### Results for crystals of space group Pmm2 that contain silicon: formation energy, density and volume per atom

I have now computed formation energy, density and volume per atom for 13 crystals of space group Pmm2 that contain silicon with PET-OMat-S, running UPET, and the results are collected in the following table. The mean atomic mass in the table is not a calculated result. It follows directly from the formula of each crystal.

| crystal | formation energy (eV/atom) | mean atomic mass (u) | density (g/cm³) | volume per atom (Å³) |
|---|---|---|---|---|
| Si5Pb3 | 0.34 | 95 | 5.7 | 27.526 |
| Si3Ge3PbC | 0.29 | 65 | 5.2 | 20.945 |
| SiSn | 0.16 | 73 | 4.4 | 27.833 |
| ZrSi3Ge3C | 0.09 | 51 | 4.2 | 20.058 |
| SiGe7 | 0.01 | 67 | 4.8 | 23.414 |
| V2SiSnH2 | -0.05 | 42 | 6.1 | 11.367 |
| Co5Ni3Si2Ge2 | -0.29 | 56 | 8.3 | 11.234 |
| CoPdSiGe | -0.29 | 67 | 8.1 | 13.700 |
| ZrTaV2Si4 | -0.33 | 61 | 6.6 | 15.217 |
| Ni2PtSi2Ge | -0.35 | 74 | 9.1 | 13.350 |
| Ti2TaMoSi4 | -0.38 | 61 | 6.7 | 15.068 |
| Ti2NbVSi4 | -0.40 | 44 | 4.9 | 14.806 |
| ZrNiSi2 | -0.49 | 52 | 5.6 | 15.239 |

On the whole, a lower density is mostly found in the crystals whose volume per atom is larger. The trend does not hold for Si5Pb3 and ZrSi3Ge3C. Although the volume per atom of Si5Pb3 is larger (27.526 Å³ compared with 20.058 Å³), its density of 5.7 g/cm³ is higher than the 4.2 g/cm³ of ZrSi3Ge3C. Si5Pb3 is denser than ZrSi3Ge3C even though it has the larger volume per atom. The reason is that its atoms are heavier on average: 95 u against 51 u. Since density is the mean atomic mass divided by the volume per atom, this accounts for the difference. The same kind of exception appears for CoPdSiGe and V2SiSnH2. With 13.700 Å³, the volume per atom of CoPdSiGe is larger than the 11.367 Å³ of V2SiSnH2, yet the density of CoPdSiGe, 8.1 g/cm³, is higher than that of V2SiSnH2, 6.1 g/cm³. I find CoPdSiGe to be the denser crystal despite its larger volume per atom. Its atoms are heavier on average (67 u for CoPdSiGe, 42 u for V2SiSnH2), and because density is the mean atomic mass divided by the volume per atom, the heavier atoms more than make up for the extra room. The mean volume per atom differs between the two groups, at 13.274 Å³ for the 3 crystals that contain nickel and 18.993 Å³ for all others.

These results do not establish that all of the crystals can be made. Some of them exist so far only on paper.